Listed below are the calculated maximum shift of a host atom, defect formation energy and outward shift of the neighbours of 14 point defects in crystals that contain aluminium. The calculations were done with MACE-MPA-0 in MACE.

| crystal | crystal structure | defect | max. shift of a host atom (Å) | defect formation energy (eV) | mean outward shift of neighbours (Å) |
|---|---|---|---|---|---|
| Sc3AlGaN5 | I4mm | Ga vacancy, cell of 49 atoms | 0.271 | 2.0 | 0.231 |
| Al2B3N5 | C2 | N vacancy (site 2 of 3), cell of 29 atoms | 0.241 | 4.9 | 0.134 |
| AlB2N3 | Cm | N vacancy (next to 2 B), cell of 29 atoms | 0.799 | 4.9 | 0.126 |
| ScAl2GaP4 | P4/mmm | Ga vacancy, +3% biaxial strain in the (001) plane, cell of 31 atoms | 0.201 | 2.0 | 0.124 |
| Sc7AlN8 | Cmmm | Sc vacancy (site 1 of 3), cell of 31 atoms | 0.153 | 8.4 | 0.098 |
| Al5GaAs6 | Pmm2 | As-on-Al antisite (site 1 of 3), cell of 24 atoms | 0.076 | 1.9 | 0.070 |
| Al2GaInO6 | Cm | Ga-on-Al antisite (4-fold site), cell of 30 atoms | 0.091 | 2.7 | 0.068 |
| Al4InN5 | R3m | In vacancy, cell of 39 atoms | 0.180 | 4.7 | 0.020 |
| Al3NiRu | I4mm | Ru vacancy, cell of 24 atoms | 0.165 | 2.0 | -0.035 |
| Al5Ga2 | R-3m | Ga vacancy, cell of 27 atoms | 0.093 | 0.4 | -0.035 |
| YAl2 | cubic Laves | Al vacancy, cell of 23 atoms | 0.042 | 0.9 | -0.042 |
| GaAlSb2 | C2/m | Al vacancy, cell of 31 atoms | 0.336 | 0.3 | -0.045 |
| Al2GaN3 | P3m1 | Al-on-Ga antisite (site 1 of 2), cell of 48 atoms | 0.062 | -1.9 | -0.048 |
| ZnAl2Ga2Pt | R3m | Ga vacancy (4-fold site), cell of 23 atoms | 0.178 | 1.2 | -0.088 |

In most cases, a higher defect formation energy goes together with a larger outward shift of the neighbours. The trend does not hold for the Sc vacancy in Sc7AlN8 and the Ga vacancy in Sc3AlGaN5. Although the Sc vacancy in Sc7AlN8 has the higher defect formation energy of the two (8.4 eV against 2.0 eV), its outward shift of the neighbours is smaller than that of the Ga vacancy in Sc3AlGaN5 (0.098 Å against 0.231 Å). At the two ends of the range in defect formation energy are the Sc vacancy in Sc7AlN8, with 8.4 eV, and the Al-on-Ga antisite in Al2GaN3, with -1.9 eV. Defect energies are for neutral defects, with atoms exchanged with the pure elements.